Listed are 9 crystals of space group R32 with their minimum direct gap, density and lattice parameter a, as calculated by revPBE in SIESTA.

```
crystal   minimum direct gap (eV)  density (g/cm³)  a (Å)
SnPbO3                        1.2            7.744  6.042
PbTiO3                        0.7            7.056  5.823
SiPbO3                        0.9            7.584  5.639
GaInO3                        1.4            6.421  5.409
LaYAl2O6                      4.5            5.713  5.393
ScGaO3                        3.5            4.779  5.256
ScAlO3                        4.4            3.807  5.139
CrFeO3                        0.6            5.096  5.065
AlGaO3                        3.6            4.995  4.986
```

A larger lattice parameter a mostly goes with a higher density. One departure from this is found for ScGaO3 compared with CrFeO3. The lattice parameter a is larger for ScGaO3 (5.256 Å against 5.065 Å), but the density is lower (4.779 g/cm³ against 5.096 g/cm³). For SnPbO3, a lattice parameter a of 6.042 Å is obtained, the largest in the table. The smallest, 4.986 Å, is obtained for AlGaO3.